Maximum atomic spin moment, distance to the site's neighbours and substitution energy in a set of cadmium-doped crystals

For 9 cadmium-doped crystals, the maximum atomic spin moment, distance to the site's neighbours and substitution energy were calculated with r2SCAN+rVV10 using the unnamed code. The results are collected in the following table.

```
crystal	crystal structure	defect	max. spin moment of an atom (μB)	mean distance to neighbours (Å)	substitution energy (eV)
AlFeCo2	Heusler	Cd-doped, cell of 32 atoms	3.0	2.53	2.9
Fe	fcc	Cd-doped, cell of 27 atoms	2.9	2.62	1.1
MoO3	P2_1/m	Cd-doped, cell of 32 atoms	1.6	2.19	10.3
Ta2O5	C2/c	Cd-doped, cell of 28 atoms	1.1	2.23	12.6
SnS2	P6_3mc	Cd-doped, cell of 54 atoms	0.2	2.62	2.2
YGaO3	Pnma	Cd-doped, cell of 40 atoms	0.2	2.16	4.6
Li2O	Pnma	Cd-doped, cell of 48 atoms	0.2	2.34	5.0
LaYAl2O6	R32	Cd-doped, cell of 40 atoms	0.1	2.14	8.6
In2Si2O7	Fd-3m	Cd-doped, cell of 44 atoms	0.1	2.11	2.7
```

Crystals with a larger maximum atomic spin moment tend to have a larger distance to the site's neighbours as well, although the relation is not strict. A counterexample is provided by Cd-doped MoO3 and Cd-doped SnS2. The former has the larger maximum atomic spin moment, 1.6 μB as opposed to 0.2 μB, but the smaller distance to the site's neighbours, 2.19 Å as opposed to 2.62 Å. The 6 crystals that contain oxygen have a mean distance to the site's neighbours of 2.19 Å, compared with 2.59 Å for the remaining ones.